For 14 point defects in crystals that contain oxygen, the table gives the gap between filled and empty levels, substitution energy, distance to the site's neighbours and change in volume per atom as calculated with r2SCAN+rVV10 in the unnamed plane-wave code.

| crystal | crystal structure | defect | gap between filled and empty levels (eV) | substitution energy (eV) | mean distance to neighbours (Å) | change in volume (%) |
|---|---|---|---|---|---|---|
| PbTiO3 | P4mm | Mg-doped, cell of 40 atoms | 0.0 | 5.727 | 2.026 | 1.72 |
| PbO2 | Pa-3 | Ga-doped, cell of 24 atoms | 0.0 | -0.206 | 2.034 | -3.28 |
| In2O3 | R-3c | Mo-doped, cell of 40 atoms | 0.0 | 0.755 | 2.129 | -0.31 |
| ScGa2InO6 | R3 | Ge-doped, cell of 40 atoms | 0.0 | 7.205 | 1.986 | -0.22 |
| AlAgO2 | Pna2_1 | Cd-doped, cell of 32 atoms | 0.0 | 7.290 | 2.148 | 2.60 |
| SrSc2O4 | Cmcm | Pb-doped, cell of 42 atoms | 0.3 | 7.941 | 2.324 | 2.19 |
| ZrO2 | P2_1/c | Na-doped, cell of 24 atoms | 0.8 | 12.242 | 2.316 | 1.95 |
| ZnAg2SiO4 | Pc | Cd-doped, cell of 32 atoms | 0.8 | 1.036 | 2.155 | 2.02 |
| MoO3 | P2_1/c | Lu-doped, cell of 32 atoms | 0.9 | 2.553 | 2.147 | 4.41 |
| Ba3MoO6 | C2/m | Pb-doped, cell of 40 atoms | 1.6 | 3.593 | 2.494 | -1.18 |
| Ba3HfTi2O9 | Pmm2 | Sr-doped, cell of 30 atoms | 2.6 | 0.050 | 2.852 | -1.29 |
| Ca2SiO4 | I4/mmm | Se-doped, cell of 35 atoms | 4.5 | 8.245 | 2.300 | 8.39 |
| Li2GeO3 | Cmc2_1 | Si-doped, cell of 36 atoms | 4.6 | -3.563 | 1.646 | -1.25 |
| AlPO4 | I-4 | Ga-doped, cell of 30 atoms | 6.2 | 3.290 | 1.817 | -0.93 |

Na-doped ZrO2 has the highest substitution energy in the table (12.242 eV), and Si-doped Li2GeO3 has the lowest substitution energy (-3.563 eV). Crystals with a higher substitution energy tend to have a larger change in volume per atom. Ge-doped ScGa2InO6 runs against this tendency: its substitution energy is higher than that of Lu-doped MoO3 (7.205 eV vs. 2.553 eV), but its change in volume per atom is smaller (-0.22 % vs. 4.41 %).